We use UPET with PET-MAD-S 1.6 to calculate the transverse speed of sound, bulk modulus and volume per atom of 11 crystals that contain copper. The table shows the results.

| crystal | structure | transverse speed of sound (km/s) | bulk modulus (GPa) | volume per atom (Å³) |
|---|---|---|---|---|
| Al2CuAg | Pmm2 | 2.584 | 98.61 | 15.0 |
| Cu3Ir | Cu3Au type | 2.407 | 190.93 | 12.2 |
| CdCu2GeS4 | Aem2 | 2.398 | 70.49 | 19.8 |
| ZnGaCuSb2 | Pmmm | 1.264 | 61.57 | 21.2 |
| CuAgBr2 | P-4m2 | 0.798 | 39.92 | 26.1 |
| LiCuBrCl | P3m1 | 1.649 | 37.78 | 21.4 |
| ZrCuN2 | P3m1 | 3.302 | 204.25 | 11.8 |
| Cu2SiSeS2 | Imm2 | 2.692 | 75.94 | 18.5 |
| CaCuAs | P4/nmm | 2.743 | 61.47 | 19.4 |
| CuAsN2 | I-42d | 3.480 | 163.61 | 11.0 |
| Al2CuAgTe4 | P1 | 1.814 | 47.33 | 29.2 |

The bulk modulus and the volume per atom mostly move in opposite directions: a higher bulk modulus usually comes with a smaller volume per atom. The trend breaks for Al2CuAgTe4 and LiCuBrCl. Although the bulk modulus of Al2CuAgTe4 is higher (47.33 GPa, compared with 37.78 GPa for LiCuBrCl), the volume per atom of Al2CuAgTe4 is larger (29.2 Å³, compared with 21.4 Å³). Taking the 3 crystals that contain silver as one group, we obtain a mean volume per atom of 23.4 Å³. The other crystals give 16.9 Å³.